The Fermi velocity and density of states near the Fermi level of crystals that contain silver

Using PBE in ABINIT, we calculated the Fermi velocity and density of states near the Fermi level of 11 crystals that contain silver, and the results are collected in the table below. The crystal structures had already been relaxed with PBEsol before these calculations were made. The mean atomic mass in the table is not a calculated result, but follows directly from each formula.

| crystal | structure | mean atomic mass (u) | mean Fermi velocity (×10⁵ m/s) | DOS within 0.2 eV of the Fermi level (states/eV per atom) |
|---|---|---|---|---|
| LiAlAg2 | Heusler | 62 | 12.2 | 0.268 |
| MgAg | CsCl type | 66 | 12.9 | 0.286 |
| AlCuAg | P3m1 | 66 | 9.2 | 0.307 |
| AlAg | R-3m | 67 | 9.3 | 0.346 |
| LiInAg2 | Heusler | 84 | 12.7 | 0.270 |
| LiAg2Sn | Heusler | 85 | 12.2 | 0.228 |
| ZnAg | P4/mmm | 87 | 14.3 | 0.243 |
| ZnAg | CsCl type | 87 | 14.1 | 0.242 |
| InAgSe2 | R-3m | 95 | 4.6 | 0.311 |
| CdAg2 | I4/mmm | 109 | 13.6 | 0.283 |
| Hf2Ag | I4/mmm | 155 | 4.7 | 0.409 |

No crystal in the table has a Fermi velocity above that of ZnAg (P4/mmm), which comes to 14.3 ×10⁵ m/s, and none falls below that of InAgSe2, at 4.6 ×10⁵ m/s. Where the density of states near the Fermi level is higher, the Fermi velocity is usually lower. One pair that breaks the pattern is CdAg2 and LiAg2Sn. Although CdAg2 has a higher density of states near the Fermi level (0.283 states/eV per atom, compared with 0.228 states/eV per atom for LiAg2Sn), its Fermi velocity is higher (13.6 ×10⁵ m/s, compared with 12.2 ×10⁵ m/s). The same thing happens with MgAg and LiAlAg2, whose densities of states near the Fermi level are 0.286 states/eV per atom and 0.268 states/eV per atom respectively. Despite the higher density of states near the Fermi level, MgAg ends up with a Fermi velocity of 12.9 ×10⁵ m/s, which is higher than the 12.2 ×10⁵ m/s of LiAlAg2. With a density of states near the Fermi level of 0.307 states/eV per atom, AlCuAg nearly matches InAgSe2 at 0.311 states/eV per atom, yet the two part company on Fermi velocity, with 9.2 ×10⁵ m/s and 4.6 ×10⁵ m/s.